What follows are the calculated ionisation energy, surface energy, electron affinity and minimum direct gap of 9 films that contain potassium. The method was LDA, and the program was GPAW.

```
crystal       crystal structure    film  ionisation energy (eV)  surface energy (J/m²)  electron affinity (eV)  minimum direct gap (eV)
KScO2(11-20)               R-3m   7.9 Å                     4.1                   1.33                   1.402                     2.67
K2PtS2(010)                Immm   6.9 Å                     4.1                   0.52                   2.825                     1.63
K2Se3(110)               Cmc2_1  12.0 Å                     4.4                   0.30                   3.545                     0.87
K3P(0001)              P6_3/mmc  14.6 Å                     2.3                   0.26                   2.003                     0.47
K2ICl(11-20)               R-3m   4.5 Å                     5.8                   0.25                   1.865                     3.91
K2S(111)           antifluorite  12.5 Å                     3.5                   0.23                   1.329                     2.30
K2Se(111)          antifluorite  17.2 Å                     3.6                   0.22                   1.563                     2.14
KAuCl4(100)              I4/mcm  10.6 Å                     7.1                   0.17                   5.698                     1.43
KNaH2(110)               P4/mmm   7.7 Å                     3.9                   0.17                   1.460                     2.72
```

Crystals with a larger electron affinity tend to have a smaller minimum direct gap. K2ICl(11-20) and K2S(111) break the pattern. The electron affinity of K2ICl(11-20), 1.865 eV, is larger than the 1.329 eV of K2S(111). Even so, its minimum direct gap is larger: 3.91 eV against 2.30 eV. Of all the crystals here, K2ICl(11-20) has the largest minimum direct gap, at 3.91 eV. K3P(0001) has the smallest, at 0.47 eV.